I ran PET-OMAD-S calculations in UPET 0.3.1 for 8 crystals that contain arsenic, and the table below gives the maximum zone-centre phonon frequency without LO shift and formation energy that came out of them.

\begin{tabular}{lrr}
\hline
crystal & max. phonon at Γ, no LO shift (cm⁻¹) & formation energy (eV/atom) \\
\hline
Ga3Sb4As2P5 (R3m) & 349.0 & 0.0592 \\
AlIn5Sb4As2 (P3m1) & 339.2 & -0.1041 \\
Al6Sb5As (Pm) & 342.0 & -0.1563 \\
Al4SbAs2N (Pmm2) & 443.6 & -0.3337 \\
AlGa2As2P (Imm2) & 411.6 & -0.3842 \\
AlGa4As2P3 (Cm) & 423.3 & -0.3917 \\
TaSiAs (P4/nmm) & 417.1 & -0.5885 \\
Sc4Cu2AsPSe4 (C222) & 338.1 & -0.9310 \\
\hline
\end{tabular}

No crystal in the table has a formation energy above that of Ga3Sb4As2P5, which is 0.0592 eV/atom, or below that of Sc4Cu2AsPSe4, which is −0.9310 eV/atom. The maximum zone-centre phonon frequency without LO shift and the formation energy do not seem to be connected in any obvious way here. If you separate out the 4 crystals that contain antimony, their mean formation energy is −0.1337 eV/atom, against −0.5738 eV/atom for the remaining ones. Keep in mind that these calculations say nothing about whether every one of these crystals can be made, and some are known only on paper.